Here are 12 crystals that contain beryllium, each with its Young's modulus, elastic constant C11 and bulk modulus. None of these numbers is measured. They come from PBEsol calculations that I ran in the unnamed code.

\begin{tabular}{lrrrr}
\hline
crystal & structure & Young's modulus (GPa) & C11 (GPa) & bulk modulus (GPa) \\
\hline
MgBePb2As4 & I-4 & 60.5 & 69 & 52.2 \\
BeSeO4 & I-4 & 61.3 & 70 & 30.4 \\
BeCu2GeTe4 & I-4 & 74.6 & 85 & 58.9 \\
MgBeGe2As4 & I-4 & 88.2 & 95 & 64.9 \\
Be4CdTe5 & I-4m2 & 79.6 & 103 & 55.8 \\
BeCdSi2As4 & I-4 & 107.3 & 114 & 73.7 \\
ZnBe3Se4 & P-43m & 112.3 & 118 & 75.7 \\
Be2GaCuS4 & I-42m & 126.3 & 136 & 93.3 \\
Be2SiSnP4 & I-4 & 143.5 & 145 & 87.0 \\
BePd & CsCl type & 191.9 & 262 & 192.5 \\
Be2PtRu & P4/mmm & 296.3 & 390 & 237.8 \\
Be2C & antifluorite & 513.7 & 581 & 205.8 \\
\hline
\end{tabular}

Crystals with a higher Young's modulus mostly turn out to have a higher bulk modulus as well. The rule does not hold for BeSeO4 compared with MgBePb2As4. Its Young's modulus is higher (61.3 GPa versus 60.5 GPa), but its bulk modulus is lower (30.4 GPa versus 52.2 GPa). If I sort the table by bulk modulus, Be2PtRu comes out on top at 237.8 GPa and BeSeO4 at the bottom at 30.4 GPa.

A calculation of this kind cannot settle whether every crystal here can be made, and a few of them exist only on paper.